**Crystals of space group F-43m: mean nearest-neighbour distance, density and formation energy**

This table gives the mean nearest-neighbour distance, density and formation energy of 11 crystals of space group F-43m. The figures were calculated, using MACE-MPA-0 within MACE.

```
crystal     mean nearest-neighbour distance (Å)  density (g/cm³)  formation energy (eV/atom)
CaAu5                                     2.939            13.98                       -0.41
TaPd5                                     2.734            12.10                       -0.07
MnGaAgPt                                  2.729            11.34                       -0.25
InCd2Pd                                   2.956             9.31                       -0.15
MnFeNi2                                   2.464             8.23                        0.06
MgAl4HgO8                                 1.967             5.17                       -2.67
BaNaZrNbO6                                2.215             5.14                       -2.96
GaMo4S8                                   2.338             4.96                       -0.78
SrCaZrTiO6                                2.152             4.55                       -3.27
Al2SbAs                                   2.536             3.95                       -0.29
NaIO4                                     2.066             2.53                       -0.62
```

There is a tendency, rather than a strict rule, for a larger mean nearest-neighbour distance to accompany a higher density. Compare Al2SbAs with MgAl4HgO8. The mean nearest-neighbour distance is 2.536 Å for Al2SbAs and 1.967 Å for MgAl4HgO8, so Al2SbAs has the larger mean nearest-neighbour distance, but its density is lower: 3.95 g/cm³ against 5.17 g/cm³. If we separate out the 4 crystals that contain oxygen, their mean density comes to 4.35 g/cm³, compared with 9.12 g/cm³ for the rest. Compare CaAu5 and InCd2Pd: their mean nearest-neighbour distances are almost equal, at 2.939 Å and 2.956 Å, whereas their densities differ markedly, at 13.98 g/cm³ and 9.31 g/cm³.